We computed the maximum atomic spin moment and maximum gap near the Fermi level of 13 phosphorus-doped crystals at the r2SCAN level in GPAW 26.7.0, and the table gathers the values.

| crystal | crystal structure | defect | max. spin moment of an atom (μB) | max. gap near the Fermi level (eV) |
|---|---|---|---|---|
| SnS2 | Fd-3m | P-doped, cell of 24 atoms | 0.27 | 0.48 |
| ZrO2 | P4_2/nmc | P-doped, cell of 24 atoms | 0.24 | 1.56 |
| K2S | antifluorite | P-doped, cell of 24 atoms | 0.28 | 1.71 |
| LiHS | Pmc2_1 | P-doped, cell of 24 atoms | 0.30 | 2.21 |
| HfGeO4 | I4_1/a | P-doped, cell of 24 atoms | 0.26 | 1.79 |
| SiO2 | C2/c | P-doped, cell of 24 atoms | 0.34 | 2.37 |
| Rb2Te | antifluorite | P-doped, cell of 24 atoms | 0.28 | 1.43 |
| Ge3SnO8 | Cmmm | P-doped, cell of 24 atoms | 0.19 | 0.45 |
| Zr2HfTiO8 | Cmmm | P-doped, cell of 24 atoms | 0.28 | 0.85 |
| HfSiC2 | P3m1 | P-doped, cell of 32 atoms | 0.10 | 0.50 |
| HfSn3S8 | R-3m | P-doped, cell of 48 atoms | 0.26 | 0.66 |
| C | – | P-doped, sheet, cell of 32 atoms | 0.07 | 0.53 |
| Tl3AsSe3 | R3m | P-doped, cell of 28 atoms | 0.20 | 0.59 |

On the whole, the maximum atomic spin moment rises with the maximum gap near the Fermi level. One exception is given by P-doped HfGeO4 and P-doped Zr2HfTiO8: the maximum gap near the Fermi level is larger for P-doped HfGeO4 (1.79 eV) than for P-doped Zr2HfTiO8 (0.85 eV), while the maximum atomic spin moment is smaller for P-doped HfGeO4 (0.26 μB) than for P-doped Zr2HfTiO8 (0.28 μB).